Here are calculated shear modulus and lattice parameter c for 16 crystals with the wurtzite structure. The calculations were done with PET-MAD-S 1.6+D3(BJ) in UPET.

```
crystal  shear modulus (GPa)  c (Å)
CdTe                      13   7.55
AlAs                      40   6.56
ZnTe                      24   7.05
HgTe                      13   7.60
InP                       30   6.82
MgTe                      12   7.42
InN                       54   5.68
GaSb                      31   7.10
GeC                      148   5.29
AlN                      127   4.96
InAs                      26   7.05
ZnO                       40   5.20
GaP                       51   6.31
BeTe                      37   6.54
AlSb                      27   7.13
BN                       381   4.20
```

On the whole, lattice parameter c falls as shear modulus rises in this table, with some exceptions. One case against the trend: for InN the shear modulus is 54 GPa and the lattice parameter c is 5.68 Å, for ZnO the shear modulus is 40 GPa and the lattice parameter c is 5.20 Å. The higher shear modulus here comes with the larger lattice parameter c. Of all entries, BN has the highest shear modulus, at 381 GPa, and MgTe has the lowest, at 12 GPa. The 3 crystals that contain nitrogen have a mean shear modulus of 187 GPa. The others average 38 GPa.